**Crystals of space group R-3m compared by density, formation energy and mean nearest-neighbour distance**

Below are density, formation energy and mean nearest-neighbour distance of 9 crystals of space group R-3m. None of the values is measured. They were computed in CP2K 2026.2 with LDA. With LDA, volumes usually fall slightly below measured ones. Densities rise slightly above measured values.

```
crystal   density (g/cm³)  formation energy (eV/atom)  mean nearest-neighbour distance (Å)
Cd6SbAs3             6.55                       0.159                                2.731
Sn2TeS3              5.16                      -0.368                                2.620
Sn2SeS3              4.93                      -0.443                                2.576
MoS2                 5.37                      -0.840                                2.402
Ca3ZnO4              4.27                      -2.806                                2.282
ScInN2               6.71                      -1.180                                2.245
Sc6GaN7              4.88                      -2.108                                2.195
RbKGe2O3             4.07                      -1.645                                2.139
Ti2AlB6              4.25                      -0.774                                1.919
```

Sorting by mean nearest-neighbour distance roughly sorts by density too. The crystals with a larger mean nearest-neighbour distance mostly show a higher density. The trend fails for Sn2TeS3 and ScInN2. By mean nearest-neighbour distance, Sn2TeS3 is ahead: 2.620 Å against 2.245 Å. By density, the result is lower for Sn2TeS3: 5.16 g/cm³ against 6.71 g/cm³. ScInN2 has the highest density in the table: 6.71 g/cm³. RbKGe2O3 has the lowest: 4.07 g/cm³.